Calculated values only: formation energy, density of states near the Fermi level and volume per atom of 15 crystals that contain nickel, obtained with VASP 6.6.1 at the rev-vdW-DF2 level.

```
crystal             formation energy (eV/atom)  DOS within 0.2 eV of the Fermi level (states/eV per atom)  volume per atom (Å³)
CoNiBi2O6 (P4mm)                         −1.16                                                      0.464                11.608
NiPtSi2 (Pmc2_1)                         −0.57                                                      0.244                13.659
CoNiSi2 (Pmc2_1)                         −0.54                                                      0.333                11.860
CdNiO4 (Amm2)                            −0.46                                                      0.509                10.721
NiCuO4 (Amm2)                            −0.46                                                      0.535                 9.195
Ni2SI2O (Pmm2)                           −0.44                                                      0.542                21.066
Nb3Ni3Si2GeSn (Pm)                       −0.34                                                      0.617                15.750
FeNiSe2 (P-4m2)                          −0.26                                                      0.877                17.944
Ni4PtSi5 (P4/mmm)                        −0.24                                                      0.358                11.959
NiSe (P4/nmm)                            −0.22                                                      1.135                17.232
Ni2Pt (I4/mmm)                           −0.03                                                      1.592                12.384
NiCuAgSn (Pmn2_1)                        −0.01                                                      0.425                15.127
MnNi2 (I4/mmm)                            0.01                                                      1.573                10.519
NiRu5 (P-6m2)                             0.05                                                      0.988                13.126
NiBPN (P-6m2)                             0.38                                                      0.531                13.686
```

Within this set, the formation energy cannot be read off from the volume per atom.